# Results for crystals of three elements: Poisson's ratio and shear modulus

The following table holds Poisson's ratio and shear modulus of 13 crystals of three elements, as computed with SevenNet-0 in SevenNet 0.13.0.

```
crystal	Poisson's ratio	shear modulus (GPa)
Al2WMo3 (P2/m)	0.4521	19.6
YScIn (P3m1)	0.4235	9.0
Mg2CdCu (Heusler)	0.4196	10.4
PdPt3Si4 (P2_1/m)	0.4140	28.2
ZnCdO2 (R-3m)	0.3973	34.5
Mo2SiC (Pmn2_1)	0.3947	47.0
LaAgO2 (R-3m)	0.3803	22.4
In2FeO4 (spinel)	0.3572	40.0
SrLaBi (Imm2)	0.3505	11.4
Ti4TaN5 (Immm)	0.3237	119.9
LaHS (P4/nmm)	0.3117	35.2
NaLi3I4 (Pm-3m)	0.2860	8.3
Sn4Se3S5 (Cm)	0.2789	15.0
```

Comparing the shear modulus with the Poisson's ratio across the table reveals no clear pattern. Among these crystals, Al2WMo3 shows the highest Poisson's ratio (0.4521), while Sn4Se3S5 shows the lowest (0.2789).